Computed minimum optical phonon frequency, elastic constant C12 and basal-plane thermal expansion coefficient at 300 K for a set of crystals of two elements

For 9 crystals of two elements, the minimum optical phonon frequency, elastic constant C12 and basal-plane thermal expansion coefficient at 300 K are given in the following table. The values were obtained from calculations with PBEsol in Quantum ESPRESSO.

| crystal | structure | min. optical phonon at Γ (cm⁻¹) | C12 (GPa) | basal-plane thermal expansion coefficient at 300 K (×10⁻⁶/K) |
|---|---|---|---|---|
| Na3As | P6_3/mmc | 59.83 | 18.8 | 37 |
| Al5Mo | P6_322 | 148.90 | 64.7 | 11 |
| AlAg | WC type | 137.03 | 82.6 | 21 |
| AlAg | NiAs type | 54.17 | 98.6 | 20 |
| ScAg2 | I4/mmm | 130.54 | 106.0 | 13 |
| RhTe | NiAs type | 83.46 | 128.3 | 14 |
| WP | WC type | 405.39 | 148.6 | 5 |
| TaMo3 | P4/mmm | 130.49 | 165.0 | 5 |
| HfPd2 | I4/mmm | 137.09 | 196.6 | 9 |

When the crystals are compared in pairs, the one with the larger basal-plane thermal expansion coefficient at 300 K usually has the lower elastic constant C12. Not all crystals follow the trend, as AlAg (NiAs type) and Al5Mo show. The basal-plane thermal expansion coefficient at 300 K is larger for AlAg (NiAs type) (20 ×10⁻⁶/K versus 11 ×10⁻⁶/K), but the elastic constant C12 of AlAg (NiAs type), 98.6 GPa, is higher than that of Al5Mo, 64.7 GPa.